We report the bulk modulus, formation energy and elastic constant C33 of 7 crystals of three elements. All values were computed with vdW-DF in SIESTA.

<table>
<tr><th>crystal</th><th>bulk modulus (GPa)</th><th>formation energy (eV/atom)</th><th>C33 (GPa)</th></tr>
<tr><td>HfNbC2 (P4/mmm)</td><td>255.6</td><td>−0.89</td><td>562.4</td></tr>
<tr><td>Al2PN (P3m1)</td><td>100.8</td><td>−0.87</td><td>237.9</td></tr>
<tr><td>ZrNbC2 (P4/mmm)</td><td>244.2</td><td>−0.85</td><td>545.0</td></tr>
<tr><td>ZnSiN2 (R3m)</td><td>152.0</td><td>−0.63</td><td>316.1</td></tr>
<tr><td>HfTaC2 (P-4m2)</td><td>185.0</td><td>−0.45</td><td>262.8</td></tr>
<tr><td>LaZnAg (P-6m2)</td><td>49.1</td><td>−0.36</td><td>49.7</td></tr>
<tr><td>LiLaAg (P-6m2)</td><td>36.7</td><td>−0.19</td><td>39.6</td></tr>
</table>

Crystals with a higher elastic constant C33 tend to have a higher bulk modulus. The trend is not strict. ZnSiN2 and HfTaC2 form an exception. ZnSiN2 leads in elastic constant C33, with 316.1 GPa against 262.8 GPa. Its bulk modulus is lower nonetheless, with 152.0 GPa against 185.0 GPa. Among these crystals, the elastic constant C33 is highest for HfNbC2 (562.4 GPa). It is lowest for LiLaAg (39.6 GPa). For the 3 crystals that contain carbon, the elastic constant C33 averages 456.7 GPa. For the others, it averages 160.8 GPa.